With PBE in Quantum ESPRESSO 7.5, the formation energy and band gap were calculated for 8 crystals of space group P-42_1m. The results are listed in the table. Unlike the other columns, the mean atomic mass is taken from the formula. No calculation is needed for it.

| crystal | formation energy (eV/atom) | mean atomic mass (u) | band gap (eV) |
|---|---|---|---|
| PtIrO4 | −0.60 | 75 | 0.000 |
| TaWO4 | −2.21 | 71 | 0.000 |
| Al2TeO6 | −1.89 | 31 | 0.000 |
| HfTiN | −1.24 | 80 | 0.000 |
| Y2Si3As4O3 | −1.36 | 51 | 0.903 |
| AlGaWO6 | −2.23 | 42 | 1.359 |
| CaHfTiPbO6 | −2.81 | 57 | 1.966 |
| MgZnF4 | −2.91 | 28 | 4.696 |

Crystals with a higher formation energy mostly have a smaller band gap. This is a tendency, not a strict rule. Y2Si3As4O3 is an exception. Its formation energy is higher than that of TaWO4 (−1.36 eV/atom against −2.21 eV/atom). Yet its band gap, 0.903 eV, is larger than that of TaWO4, 0.000 eV.